Each of the 11 crystals of space group R3m that contain sulfur in the table has its elastic constant C11, elastic constant C13 and minimum optical phonon frequency from a calculation with PET-MAD-S 1.6, run in UPET 0.3.1.

| crystal | C11 (GPa) | C13 (GPa) | min. optical phonon at Γ (cm⁻¹) |
|---|---|---|---|
| Zn5SeS4 | 124 | 41.5 | 44.6 |
| Zn5Te2S3 | 105 | 34.7 | 36.3 |
| Zn5TeSe2S2 | 104 | 35.4 | 36.9 |
| InCuSeS | 104 | 27.6 | 32.9 |
| Zn5Te2Se2S | 98 | 32.6 | 34.1 |
| Zn4CdTe2S3 | 93 | 35.3 | 31.3 |
| Zn5Te4S | 89 | 28.6 | 32.7 |
| Mg2Cd2HgS5 | 85 | 41.3 | 23.9 |
| Cd5Te2Se2S | 69 | 30.2 | 23.9 |
| ZnPbSeS | 64 | 25.6 | 32.0 |
| Hg5Te2Se2S | 64 | 29.6 | 15.3 |

Crystals with a higher elastic constant C11 mostly have a higher minimum optical phonon frequency as well. Compare Mg2Cd2HgS5 with ZnPbSeS: a higher elastic constant C11 for Mg2Cd2HgS5 (85 GPa against 64 GPa) comes with a lower minimum optical phonon frequency (23.9 cm⁻¹ against 32.0 cm⁻¹). Zn5SeS4 has the highest minimum optical phonon frequency in the table, 44.6 cm⁻¹, and Hg5Te2Se2S has the lowest, at 15.3 cm⁻¹. The series Zn5Te2Se2S 34.1 cm⁻¹, Cd5Te2Se2S 23.9 cm⁻¹, Hg5Te2Se2S 15.3 cm⁻¹ replaces one element by the next one down its group. The minimum optical phonon frequency decreases at every step.